Here we gather the calculated density of states near the Fermi level and formation energy of 7 crystals of space group Pm that contain hydrogen. Every value was obtained with PBE using VASP 6.6.1.

| crystal | DOS within 0.2 eV of the Fermi level (states/eV per atom) | formation energy (eV/atom) |
|---|---|---|
| TiInH2O4 | 0.38 | −1.738 |
| YAuH2O4 | 0.34 | −1.378 |
| NaAgH2O2 | 0.04 | −0.855 |
| GaAuH2O4 | 0.32 | −0.806 |
| InAuH2O4 | 0.30 | −0.765 |
| Ca2ZnGe3H2 | 0.03 | −0.355 |
| Na2H2IN | 0.12 | −0.258 |

The table suggests that the density of states near the Fermi level runs against the formation energy, so that a higher formation energy generally goes along with a lower density of states near the Fermi level. InAuH2O4 and NaAgH2O2 run against this tendency. InAuH2O4 has the higher formation energy (−0.765 eV/atom against −0.855 eV/atom), while its density of states near the Fermi level of 0.30 states/eV per atom is higher than the 0.04 states/eV per atom of NaAgH2O2. Among the crystals in the table, 3 contain gold. Their mean density of states near the Fermi level is 0.32 states/eV per atom, whereas the mean for the others is 0.14 states/eV per atom. The two ends of the table in density of states near the Fermi level are TiInH2O4, with 0.38 states/eV per atom, and Ca2ZnGe3H2, with 0.03 states/eV per atom, the former having the highest density of states near the Fermi level and the latter the lowest density of states near the Fermi level.